For 10 crystals that contain sulfur I computed the Poisson's ratio and bulk modulus with PET-OMat-S+D3(BJ). The calculations were carried out in UPET 0.3.1, and the table summarizes the results.

| crystal | Poisson's ratio | bulk modulus (GPa) |
|---|---|---|
| TaReS4 (Pm) | 0.2253 | 65 |
| MgZn2HgSe2S2 (P1) | 0.3457 | 60 |
| Mg2CdHgSeS3 (Amm2) | 0.3732 | 56 |
| Cd2SeS (I-42d) | 0.3710 | 54 |
| W2TeS3 (Imm2) | 0.2294 | 53 |
| Mg4Te3S (Cm) | 0.3635 | 40 |
| Hf3Se5S (P31m) | 0.2113 | 40 |
| HfSeS (Cm) | 0.2130 | 40 |
| BiSbTe2S (R3m) | 0.3116 | 39 |
| Ga4TeSeS2 (P3m1) | 0.2404 | 31 |

The calculated bulk modulus is lowest for Ga4TeSeS2, with 31 GPa, and highest for TaReS4, with 65 GPa. In this table I find no clear relation between the Poisson's ratio and the bulk modulus.